**Table of distance to the site's neighbours and change in volume per atom for point defects in crystals that contain boron**

The table lists the distance to the site's neighbours and change in volume per atom of 8 point defects in crystals that contain boron, calculated with SevenNet-l3i5 in SevenNet.

```
crystal    crystal structure                                                            defect  mean distance to neighbours (Å)  change in volume (%)
MoB                     Cmcm                                         W-doped, cell of 28 atoms                             2.36                   0.0
Al2GaB2N5                R3m                                                            25% Si                             1.77                  14.5
GaBO3                   R-3c                                        Si-doped, cell of 40 atoms                             1.68                   2.8
CuBS2                  I-42d                                        Cd-doped, cell of 40 atoms                             2.48                   2.0
BN                     I-4m2  O-doped, −2% biaxial strain in the (001) plane, cell of 32 atoms                             1.66                  -0.1
OsB2                    Pmmn                                         C-doped, cell of 24 atoms                             1.86                  -0.4
B3SbAs2                   Cm                                         S-doped, cell of 36 atoms                             2.09                  -1.0
Fe2B                  I4/mcm                                         N-doped, cell of 24 atoms                             2.15                  -0.8
```

Comparing the distance to the site's neighbours with the change in volume per atom, no clear pattern appears in these data. Of the crystals in the table, Al2GaB2N5 with 25% Si has the largest change in volume per atom (14.5 %) and S-doped B3SbAs2 has the smallest change in volume per atom (-1.0 %).